In what follows, 7 films that contain arsenic are compared by their minimum direct gap, electron affinity and ionisation energy, all calculated with SCAN in VASP. Prior to the calculations, PBE was used to relax the crystal structures.

```
crystal	crystal structure	film	minimum direct gap (eV)	electron affinity (eV)	ionisation energy (eV)
Al3Sb2As(11-20)	P3m1	6.4 Å	0.4	5.0	5.3
InAs(110)	zinc blende	10.9 Å	0.7	4.3	5.0
Al2InAs3(010)	Imm2	12.4 Å	1.5	4.2	5.4
Al2Ga3As3P2(11-20)	R3m	8.0 Å	1.8	4.1	5.5
ZnAs(010)	Pbca	11.0 Å	1.3	4.0	4.9
Al2In3As4P(11-20)	R3m	8.4 Å	1.4	3.9	5.4
LiBeAs(100)	P4/nmm	11.3 Å	2.0	2.8	4.4
```

A larger electron affinity is, for the most part, accompanied by a smaller minimum direct gap. For Al2InAs3(010), the electron affinity of 4.2 eV exceeds the 4.0 eV of ZnAs(010), yet its minimum direct gap is larger, 1.5 eV against 1.3 eV, contrary to the trend.

Al2Ga3As3P2(11-20) and Al2In3As4P(11-20) likewise run against the tendency, since Al2Ga3As3P2(11-20) combines a larger electron affinity (4.1 eV versus 3.9 eV for Al2In3As4P(11-20)) with a minimum direct gap of 1.8 eV, which is larger than the 1.4 eV found for Al2In3As4P(11-20). Of the crystals listed, LiBeAs(100) has the largest minimum direct gap, 2.0 eV, and Al3Sb2As(11-20) the smallest, 0.4 eV.